## Data set: band gaps of crystals that contain mercury

We calculate the band gaps of 11 crystals that contain mercury with vdW-DF-cx, running SIESTA, and collect the results in this table. The crystal structures come from an earlier relaxation with r2SCAN. The calculations do not produce the mean atomic mass. We compute it from the formula.

| crystal | structure | band gap (eV) | mean atomic mass (u) |
|---|---|---|---|
| HgS | R3m | 0.00 | 116.3 |
| Mg2Cd2HgTeSe4 | C2 | 1.07 | 91.8 |
| HgTe | wurtzite | 0.00 | 164.1 |
| Mg2Cd2HgSe5 | C2 | 1.14 | 86.9 |
| Mg2Cd2HgTe2Se3 | P1 | 1.03 | 96.6 |
| Mg2Cd2HgTe5 | C2 | 1.14 | 111.2 |
| Mg2Cd2HgTe3Se2 | C2 | 1.03 | 101.5 |
| Cd5HgTe6 | P31m | 0.47 | 127.4 |
| CdHg5Te6 | P31m | 0.00 | 156.7 |
| Cd2HgTe3 | Cmc2_1 | 0.25 | 134.7 |
| Cd5Hg3Te8 | Pm | 0.15 | 136.5 |

In most cases, a crystal whose mean atomic mass is higher has a smaller band gap. Mg2Cd2HgTe5 breaks the pattern relative to Mg2Cd2HgTe2Se3. Its mean atomic mass is higher (111.2 u against 96.6 u), while its band gap is larger (1.14 eV against 1.03 eV). The mean band gap is 1.08 eV among the 5 crystals that contain magnesium and 0.14 eV among the others. These results describe crystals that may or may not be made in practice, and some of them exist only on paper.